This table gives calculated values of the maximum gap near the Fermi level and maximum atomic spin moment for 17 point defects in crystals that contain oxygen. All calculations were carried out with PBE0 in the unnamed plane-wave code. The crystal structures had been relaxed with PBE before these calculations were carried out.

| crystal | crystal structure | defect | max. gap near the Fermi level (eV) | max. spin moment of an atom (μB) |
|---|---|---|---|---|
| HfZnFe2O6 | R3 | N-doped, cell of 40 atoms | 2.573 | 3.97 |
| MnO2 | P4_2nm | H-doped, cell of 36 atoms | 1.976 | 3.10 |
| Li2MgMn3O8 | R-3m | Mg-on-Mn antisite, cell of 56 atoms | 2.656 | 2.69 |
| Al3InO6 | R3 | In vacancy, cell of 39 atoms | 3.518 | 0.64 |
| TaAlN2O | Cc | Ti-doped, cell of 30 atoms | 2.665 | 0.59 |
| TiO2 | Pnnm | Ti vacancy, +1.5% biaxial strain in the (100) plane, cell of 47 atoms | 2.130 | 0.54 |
| ZrHfTi2O8 | Pmm2 | P-doped, cell of 24 atoms | 2.700 | 0.47 |
| ZrHfSi2O8 | I-4 | F-doped, cell of 24 atoms | 4.933 | 0.45 |
| Zr3HfO8 | Pmm2 | Ta-doped, cell of 24 atoms | 4.144 | 0.38 |
| ZnO | zinc blende | Zn vacancy, cell of 31 atoms | 2.039 | 0.34 |
| SrCeO3 | P3m1 | Cu interstitial, −1.5% biaxial strain in the (0001) plane, cell of 46 atoms | 1.632 | 0.31 |
| SiO2 | P3_121 | 4.17% Al | 6.688 | 0.21 |
| TiSe2O6 | P2_1/c | Sb-doped, cell of 36 atoms | 2.144 | 0.16 |
| CsInWMoO8 | P3m1 | Cs interstitial, cell of 37 atoms | 4.568 | 0.15 |
| ScGaIn2O6 | R3 | Pb-doped, cell of 40 atoms | 1.663 | 0.15 |
| ScPO4 | I-4 | Pb-doped, cell of 24 atoms | 4.541 | 0.13 |
| RbNaH2O2 | Pm | 25% F, +1% biaxial strain in the (001) plane | 2.155 | 0.05 |

Knowing the maximum gap near the Fermi level of a crystal in this table tells us little about its maximum atomic spin moment. SiO2 with 4.17% Al has the largest maximum gap near the Fermi level in the table, at 6.688 eV, whereas the smallest maximum gap near the Fermi level belongs to the Cu interstitial in SrCeO3, at 1.632 eV. A similar maximum gap near the Fermi level does not imply a similar maximum atomic spin moment. For the Mg-on-Mn antisite in Li2MgMn3O8 and Ti-doped TaAlN2O the maximum gaps near the Fermi level are 2.656 eV and 2.665 eV, whereas the maximum atomic spin moments are 2.69 μB and 0.59 μB.